**Calculated band gap and lattice parameter a of crystals of space group F-43m that contain nitrogen**

For each of 13 crystals of space group F-43m that contain nitrogen, the band gap and lattice parameter a given in the table were obtained from PBE calculations carried out with VASP.

```
crystal,band gap (eV),a (Å)
YFeNi4N8,0.0,8.288
HfGe5N8,1.4,8.478
MgAl2N2F2,0.9,8.590
MgZnGa4N4F4,0.0,8.842
Hf5SiN8,1.1,8.876
MgGa2N2F2,0.2,8.903
GaAlN2,2.6,8.950
Zr5SiN8,0.7,8.959
AlGa7N8,1.8,9.061
Hf5SnN8,0.9,9.079
MgZnIn4N4F4,0.0,9.407
MgIn2N2F2,0.0,9.469
ZnSnN2,0.0,9.662
```

The data do not indicate a systematic dependence of the lattice parameter a on the band gap. Moving down the group for the element that varies gives MgAl2N2F2 8.590 Å, MgGa2N2F2 8.903 Å, MgIn2N2F2 9.469 Å, with an increase in lattice parameter a at every step.